Calculated elastic constant C13, maximum zone-centre phonon frequency without LO shift and Debye temperature of crystals of space group R-3 that contain oxygen

This table holds 11 crystals of space group R-3 that contain oxygen. Each row gives the elastic constant C13, maximum zone-centre phonon frequency without LO shift and Debye temperature, calculated with MACE-MPA-0 in MACE.

```
crystal     C13 (GPa)  max. phonon at Γ, no LO shift (cm⁻¹)  elastic Debye temperature (K)
Bi2TeO6         −4.08                                 673.2                          180.3
TaSn2BiO6       37.34                                 700.0                          215.7
TaPb2BiO6       65.42                                 695.0                          255.4
BaY2FeO6        21.63                                 529.9                          298.3
La2SnPbO6       39.99                                 548.5                          303.5
La2TiPbO6       44.45                                 611.4                          321.9
Li16Ta2P8O      29.17                                 430.2                          429.7
TaNbAg2O6      123.39                                 867.5                          430.3
MgHfO3          76.84                                 633.2                          470.6
SiPbB2O6        99.52                                1195.7                          522.1
Li2TaSbO6       89.39                                 812.5                          579.4
```

Li2TaSbO6 has the highest Debye temperature in the table, at 579.4 K. Bi2TeO6 has the lowest, at 180.3 K. The elastic constant C13 and the Debye temperature tend to rise together. A higher elastic constant C13 usually goes with a higher Debye temperature. Li16Ta2P8O has an elastic constant C13 of 29.17 GPa and a Debye temperature of 429.7 K. TaPb2BiO6 has a higher elastic constant C13, 65.42 GPa. Its Debye temperature, 255.4 K, is nonetheless lower. This pair goes against the trend. TaSn2BiO6 and BaY2FeO6 give one more counterexample. Here TaSn2BiO6 has the higher elastic constant C13: 37.34 GPa versus 21.63 GPa. But the Debye temperature of TaSn2BiO6 is 215.7 K, and that value is lower than the 298.3 K of BaY2FeO6. The 3 crystals that contain bismuth have a mean Debye temperature of 217.1 K. The others have a mean of 419.5 K.